**Computed formation energy, density and mean nearest-neighbour distance in crystals of space group P4/mmm**

In this table you will find 12 crystals of space group P4/mmm. I computed their formation energy, density and mean nearest-neighbour distance with r2SCAN, running VASP.

```
crystal    formation energy (eV/atom)  density (g/cm³)  mean nearest-neighbour distance (Å)
CaTiAl2O6                      -2.937             4.15                                 1.95
SrTiAl2O6                      -2.939             4.83                                 1.96
BaTiAl2O6                      -2.868             5.42                                 1.98
Mg5HgO6                        -2.442             5.49                                 2.08
Ca2TaFeO6                      -2.851             5.60                                 2.08
Sr2TiRuO6                      -2.781             5.77                                 2.11
LaYSc2O6                       -3.542             5.27                                 2.17
LuPb2SbO6                      -1.939             9.38                                 2.17
Ni3IrSi8                       -0.413             6.07                                 2.34
TaCo6W                          0.027            12.98                                 2.51
TiAlRh2                        -1.004             8.25                                 2.64
InAu2Bi3                        0.141            12.17                                 3.17
```

If we sort the table by formation energy, LaYSc2O6 comes at one end with -3.542 eV/atom and InAu2Bi3 at the other with 0.141 eV/atom. On the whole, crystals with a higher formation energy also have a higher density, though the rule is not strict. Compare CaTiAl2O6 and LaYSc2O6. The formation energy is -2.937 eV/atom for CaTiAl2O6 and -3.542 eV/atom for LaYSc2O6, the density 4.15 g/cm³ and 5.27 g/cm³. Here the crystal with the higher formation energy has the lower density, contrary to the trend. Of the crystals in the table, 8 contain oxygen. Their mean formation energy is -2.787 eV/atom, against -0.312 eV/atom for the remaining ones. Down the group, the formation energy does not change in one direction throughout: CaTiAl2O6 -2.937 eV/atom, SrTiAl2O6 -2.939 eV/atom, BaTiAl2O6 -2.868 eV/atom.